The values in the following table are the band gap, electron affinity and ionisation energy of 8 sheets that contain bismuth. I obtained them from PBE calculations carried out in PySCF 2.15.1. The structures used here had been relaxed beforehand with PBEsol, not with the method of the calculations themselves.

| crystal | band gap (eV) | electron affinity (eV) | ionisation energy (eV) |
|---|---|---|---|
| Bi4Te3S3 | 0.5 | 5.07 | 5.568 |
| BiSbTe3 | 0.8 | 4.32 | 5.145 |
| MnBi2Se4 | 0.7 | 4.45 | 5.108 |
| MnBiSbTe4 | 0.5 | 3.90 | 4.447 |
| CdBiSbTe4 | 0.6 | 4.33 | 4.942 |
| MnBi2Te4 | 0.7 | 3.92 | 4.651 |
| MnBi2S4 | 0.9 | 4.60 | 5.497 |
| ZnBiSbTe4 | 0.4 | 4.34 | 4.722 |

No crystal here exceeds the electron affinity of Bi4Te3S3, which is 5.07 eV, and none falls below that of MnBiSbTe4, which is 3.90 eV. Where one crystal has a larger electron affinity than another, its ionisation energy is usually higher too. ZnBiSbTe4 has a larger electron affinity than BiSbTe3 (4.34 eV against 4.32 eV), yet its ionisation energy is lower: 4.722 eV against 5.145 eV.